**Sheets that contain chlorine: mean nearest-neighbour distance and maximum atomic spin moment**

Calculations with PBEsol in VASP give the mean nearest-neighbour distance and maximum atomic spin moment of the 6 sheets that contain chlorine listed in the table below.

| crystal | mean nearest-neighbour distance (Å) | max. spin moment of an atom (μB) |
|---|---|---|
| InFeCl2O2 | 2.1807 | 3.859 |
| GaFeCl2O2 | 2.0719 | 3.686 |
| AlFeCl2O2 | 2.0423 | 3.618 |
| CrPCl | 2.3328 | 2.347 |
| Fe2AsCl | 2.4038 | 2.318 |
| CdNiCl4 | 2.4205 | 1.431 |

Crystals with a larger maximum atomic spin moment tend to have a smaller mean nearest-neighbour distance, though the rule is not without exceptions. InFeCl2O2 is an exception: its maximum atomic spin moment is larger than that of AlFeCl2O2 (3.859 μB against 3.618 μB), yet its mean nearest-neighbour distance is larger, 2.1807 Å against 2.0423 Å. The maximum atomic spin moment spans a range from 1.431 μB for CdNiCl4 up to 3.859 μB for InFeCl2O2. It is useful to split the table. The 3 crystals that contain oxygen average 3.721 μB in maximum atomic spin moment, while the others average 2.032 μB.